The following table covers 10 gallium interstitials. The maximum shift of a host atom and defect formation energy given there were calculated in the unnamed plane-wave code with PBEsol.

```json
[
  {"crystal": "Ga2In2Te5S", "crystal structure": "Cm", "defect": "Ga interstitial, cell of 31 atoms", "max. shift of a host atom (Å)": 0.9, "defect formation energy (eV)": 0.727},
  {"crystal": "GaIn4Sb5", "crystal structure": "R3m", "defect": "Ga interstitial, cell of 31 atoms", "max. shift of a host atom (Å)": 2.7, "defect formation energy (eV)": 1.098},
  {"crystal": "Sr2AlGa3Au4", "crystal structure": "P-4m2", "defect": "Ga interstitial, cell of 31 atoms", "max. shift of a host atom (Å)": 2.3, "defect formation energy (eV)": 1.323},
  {"crystal": "GaMo4Se4S4", "crystal structure": "Cm", "defect": "Ga interstitial, cell of 27 atoms", "max. shift of a host atom (Å)": 0.3, "defect formation energy (eV)": 1.872},
  {"crystal": "Al2Ga4P5N", "crystal structure": "C2", "defect": "Ga interstitial, cell of 37 atoms", "max. shift of a host atom (Å)": 0.3, "defect formation energy (eV)": 2.737},
  {"crystal": "ScGaIn2O6", "crystal structure": "R3", "defect": "Ga interstitial, cell of 41 atoms", "max. shift of a host atom (Å)": 0.5, "defect formation energy (eV)": 4.179},
  {"crystal": "Sc2GaInO6", "crystal structure": "R3", "defect": "Ga interstitial, cell of 41 atoms", "max. shift of a host atom (Å)": 1.6, "defect formation energy (eV)": 5.275},
  {"crystal": "Ga3InN4", "crystal structure": "P6_3mc", "defect": "Ga interstitial, cell of 49 atoms", "max. shift of a host atom (Å)": 1.2, "defect formation energy (eV)": 6.437},
  {"crystal": "Al3Ga2InN6", "crystal structure": "Pm", "defect": "Ga interstitial, cell of 25 atoms", "max. shift of a host atom (Å)": 1.4, "defect formation energy (eV)": 7.710},
  {"crystal": "Al4GaInN6", "crystal structure": "Cm", "defect": "Ga interstitial, cell of 25 atoms", "max. shift of a host atom (Å)": 1.2, "defect formation energy (eV)": 7.876}
]
```

In the table, the Ga interstitial in Al4GaInN6 has the highest defect formation energy and the Ga interstitial in Ga2In2Te5S the lowest defect formation energy, with values of 7.876 eV and 0.727 eV respectively. In this table, the maximum shift of a host atom and the defect formation energy do not appear to be related in any clear way.

For clarity, the defects carry no charge, and the energies assume that atoms are exchanged with the pure elements.